This table shows the elastic constant C11 and density of 7 crystals of space group P3m1. None of the values is measured: all were calculated in UPET 0.3.1 with PET-OMat-S+D3(BJ). The calculations describe each crystal as if it existed, but they do not show that it can be made, and some of these crystals exist only on paper.

```
crystal       C11 (GPa)  density (g/cm³)
PtSnS4            156.8              6.0
ZrHfSn3Se5S5      118.6              5.5
Zr3HfSe7S         116.1              6.0
MgZn2CdSe2S2       87.4              4.4
Al2GaSb2As        105.3              4.6
Sn4Se3S5          111.1              5.1
In4SeS3            70.7              4.9
```

There is a tendency in the table for the elastic constant C11 to be higher where the density is higher. We should not read too much into this tendency. For Zr3HfSe7S the density is 6.0 g/cm³ and for ZrHfSn3Se5S5 it is 5.5 g/cm³, so Zr3HfSe7S has the higher density. Its elastic constant C11, however, is lower, at 116.1 GPa against 118.6 GPa. If we take the 3 crystals that contain tin, their mean density is 5.5 g/cm³. For the remaining crystals it is 5.0 g/cm³.